We calculated the minimum direct gaps of 14 crystals of space group P-4m2 with HSE06, using PySCF 2.15.1, and collect the results in the table below. The crystal structures used in these calculations had been relaxed beforehand with PBEsol. The mean atomic mass is included for reference and is fixed by the formula, independent of the calculations.

<table>
<tr><th>crystal</th><th>mean atomic mass (u)</th><th>minimum direct gap (eV)</th></tr>
<tr><td>GaAlP2</td><td>39.7</td><td>2.308</td></tr>
<tr><td>HfTiO4</td><td>48.4</td><td>3.889</td></tr>
<tr><td>Al2SbP</td><td>51.7</td><td>1.224</td></tr>
<tr><td>Ga3InP4</td><td>56.0</td><td>2.124</td></tr>
<tr><td>Zn2SeS</td><td>60.4</td><td>2.491</td></tr>
<tr><td>Ga2AsP</td><td>61.3</td><td>1.823</td></tr>
<tr><td>Ga4As3P</td><td>66.8</td><td>1.502</td></tr>
<tr><td>LiIn3As2Se2</td><td>82.4</td><td>0.949</td></tr>
<tr><td>ZnCdSe2</td><td>83.9</td><td>1.544</td></tr>
<tr><td>Zn2TeSe</td><td>84.3</td><td>1.671</td></tr>
<tr><td>GaAlSb2</td><td>85.1</td><td>1.286</td></tr>
<tr><td>Cd2TeSe</td><td>107.8</td><td>1.121</td></tr>
<tr><td>HgCdTe2</td><td>142.1</td><td>0.571</td></tr>
<tr><td>Pb2TeSe</td><td>155.2</td><td>1.040</td></tr>
</table>

- Of all entries, the minimum direct gap is largest for HfTiO4, at 3.889 eV, and smallest for HgCdTe2, at 0.571 eV.
- For the majority of entries, a crystal whose minimum direct gap is larger than that of another has a lower mean atomic mass.
- For Zn2TeSe and Al2SbP the trend is reversed: Zn2TeSe has the larger minimum direct gap of the two (1.671 eV against 1.224 eV), while its mean atomic mass is higher (84.3 u against 51.7 u).
- The 4 crystals that contain tellurium have a mean minimum direct gap of 1.101 eV, compared with 1.914 eV for the remaining crystals.